## Data memo: band gap and mean nearest-neighbour distance of crystals of space group I4/mmm that contain oxygen

Below are calculated values of band gap and mean nearest-neighbour distance for 11 crystals of space group I4/mmm that contain oxygen. All calculations used HSE06 in the unnamed plane-wave code.

```
crystal       band gap (eV)  mean nearest-neighbour distance (Å)
BaO2                    3.7                               1.8722
Cd2SiO4                 2.4                               1.9229
Ca2SiO4                 6.1                               1.9405
Y2NiO4                  2.7                               2.0267
Sr3Al2O6                3.7                               2.0330
Ba2GeO4                 4.2                               2.1452
Sr2ZnCu2S2O2            2.3                               2.3207
Gd2SbO2                 0.0                               2.5097
Gd2BiO2                 0.0                               2.5250
La2PO2                  0.0                               2.5699
Ca4As2O                 2.0                               2.5738
```

The band gap and the mean nearest-neighbour distance tend to move in opposite directions. Where the band gap is larger, the mean nearest-neighbour distance is mostly smaller. One exception is Ba2GeO4 against Cd2SiO4: Ba2GeO4 has the larger band gap (4.2 eV against 2.4 eV), yet its mean nearest-neighbour distance is larger (2.1452 Å against 1.9229 Å). Ca4As2O has the largest mean nearest-neighbour distance in the table, 2.5738 Å, and BaO2 the smallest, 1.8722 Å.